Comparing crystals of space group P3m1 by mean nearest-neighbour distance and density

Using VASP and PBE, we calculated the mean nearest-neighbour distance and density for 8 crystals of space group P3m1, and the table shows the results. Unlike the other properties, the mean atomic mass needs no calculation beyond simple arithmetic, since it comes straight from the formula.

```
crystal        mean atomic mass (u)  mean nearest-neighbour distance (Å)  density (g/cm³)
Al3InB2N6                     25.12                               1.7556              4.2
CaGeCO                        35.18                               2.0752              3.3
TaNb3Si2C6                    48.99                               2.0034              6.3
MgSiAs2                       50.56                               2.4060              3.4
ZrCrMo4N6                     50.92                               2.1564              8.3
CuAgCl2                       60.58                               2.3920              4.3
Ga4In4Sb4AsP3                 87.07                               2.5313              5.1
In4As3P                       89.38                               2.6416              5.1
```

Look down the table and a trend appears: crystals whose mean nearest-neighbour distance is larger usually have a mean atomic mass that is higher. Compare CaGeCO with TaNb3Si2C6. CaGeCO has a larger mean nearest-neighbour distance, 2.0752 Å against 2.0034 Å, and still its mean atomic mass, at 35.18 u, is lower than that of TaNb3Si2C6, at 48.99 u.

Expect slightly low densities here, since PBE usually gives volumes a little larger than measured.